**Table of minimum direct gaps for crystals of two elements**

The table below gives the minimum direct gaps of 14 crystals of two elements, which I calculated with HSE06@PBE in GPAW. Structural relaxation was done separately, with r2SCAN, before these runs. I did not calculate the mean atomic mass. It follows from the chemical formula.

| crystal | structure | minimum direct gap (eV) | mean atomic mass (u) |
|---|---|---|---|
| Ga7Te10 | R32 | 1.626 | 103.8 |
| Ag2S | Pn-3m | 2.657 | 82.6 |
| MgTe | P6_422 | 2.468 | 76.0 |
| RbCl | rock salt | 6.236 | 60.5 |
| Sn3N4 | P6_3/m | 1.299 | 58.9 |
| Si5Ge | P3m1 | 2.090 | 35.5 |
| GeO2 | P3_221 | 5.432 | 34.9 |
| KF | rock salt | 8.389 | 29.0 |
| CaF2 | rutile | 9.030 | 26.0 |
| BeS | wurtzite | 6.228 | 20.5 |
| P3N5 | Imm2 | 4.864 | 20.4 |
| SiO2 | P6_422 | 7.727 | 20.0 |
| SiO2 | Cmcm | 7.251 | 20.0 |
| CO2 | P3_221 | 8.769 | 14.7 |

On the whole, the mean atomic mass falls as the minimum direct gap rises, though not for every pair. CaF2 goes against this. Its minimum direct gap is larger than that of SiO2 (Cmcm) (9.030 eV against 7.251 eV), yet its mean atomic mass is higher (26.0 u against 20.0 u). Of all entries, CaF2 shows the largest minimum direct gap (9.030 eV) and Sn3N4 the smallest (1.299 eV). RbCl and BeS have nearly the same minimum direct gap (6.236 eV and 6.228 eV) but clearly different mean atomic mass (60.5 u and 20.5 u).